# Work function and density of states near the Fermi level in a set of films with (100) faces

This table gives calculated values of the work function and density of states near the Fermi level for 10 films with (100) faces, with every calculation done in VASP at the PBE+rVV10L level. The geometries were not relaxed as part of these calculations, but had been relaxed beforehand with PBE.

| crystal | crystal structure | film | work function (eV) | DOS within 0.2 eV of the Fermi level (states/eV per atom) |
|---|---|---|---|---|
| SrPd2As2(100) | I4/mmm | 4.4 Å | 3.945 | 0.447 |
| Al2NiPt(100) | Pmn2_1 | 8.3 Å | 4.824 | 0.453 |
| Na2Mn3Al5Ge5(100) | – | 10 Å, Na at the surface | 2.345 | 0.492 |
| WP(100) | Pnma | 11.5 Å | 5.003 | 0.494 |
| Al4CuRu(100) | P4/nmm | 6.2 Å | 4.382 | 0.524 |
| MnAlGe(100) | – | 10 Å, Mn at the surface | 4.634 | 0.531 |
| NiRuGe2(100) | P2_1 | 9.5 Å | 4.470 | 0.558 |
| RuWN(100) | P4/nmm | 7.1 Å | 4.694 | 0.665 |
| CrFeBP(100) | Pmn2_1 | 6.8 Å | 4.765 | 0.692 |
| TiMo(100) | Cmmm | 11.1 Å | 3.816 | 1.362 |

The work function does not follow the density of states near the Fermi level in any obvious pattern across this set of crystals.